Each of the 16 films with (001) faces in the table was calculated with PBE in VASP 6.6.1, and the table gives the resulting work function, net spin moment per atom and density of states near the Fermi level.

```
crystal           crystal structure                     film  work function (eV)  net moment per atom (μB)  DOS within 0.2 eV of the Fermi level (states/eV per atom)
GdN(001)                          –  10 Å, Gd at the surface               2.644                      3.50                                                       0.02
V4GaS8(001)                   F-43m                   14.6 Å               5.136                      0.38                                                       0.32
MnO2(001)                    rutile                    5.8 Å               5.799                      1.00                                                       0.32
Ti3Se2O4(001)                     –   9 Å, Se at the surface               5.421                      0.09                                                       0.43
Ba2RuO4(001)                 I4/mmm                    6.8 Å               1.909                      0.26                                                       0.51
Mn3P2Te(001)                      –   9 Å, Te at the surface               4.275                      1.02                                                       0.62
TiVSi4(001)                    P2/c                    6.1 Å               4.272                      0.15                                                       0.64
Cr3Fe2B5(001)                     –   7 Å, Fe at the surface               4.746                      0.37                                                       0.68
FeMoGe2(001)                   P2_1                    9.8 Å               4.443                      0.40                                                       0.79
Cr3Se4(001)                    C2/m                    5.7 Å               5.135                      0.22                                                       0.90
Fe3Cu2(001)                       –   9 Å, Cu at the surface               4.434                      1.53                                                       0.94
HfCo2Ni2As2(001)                  –   8 Å, Co at the surface               4.573                      0.39                                                       1.04
FeCo4(001)                     Immm                    6.3 Å               4.477                      1.93                                                       1.12
Fe2Ru(001)                     Fmmm                   18.7 Å               4.619                      1.95                                                       1.19
MnFe2(001)                     Fmmm                   12.1 Å               4.816                      1.78                                                       1.24
Ti3Al2Cu(001)                  P2/m                    6.8 Å               4.417                      0.07                                                       1.34
```

The largest net spin moment per atom in the table belongs to GdN(001) (3.50 μB), the smallest to Ti3Al2Cu(001) (0.07 μB). In this table, net spin moment per atom and work function show no clear relation to each other. Among the 3 crystals that contain titanium, the net spin moment per atom averages 0.10 μB. For the remaining crystals, the average is 1.13 μB.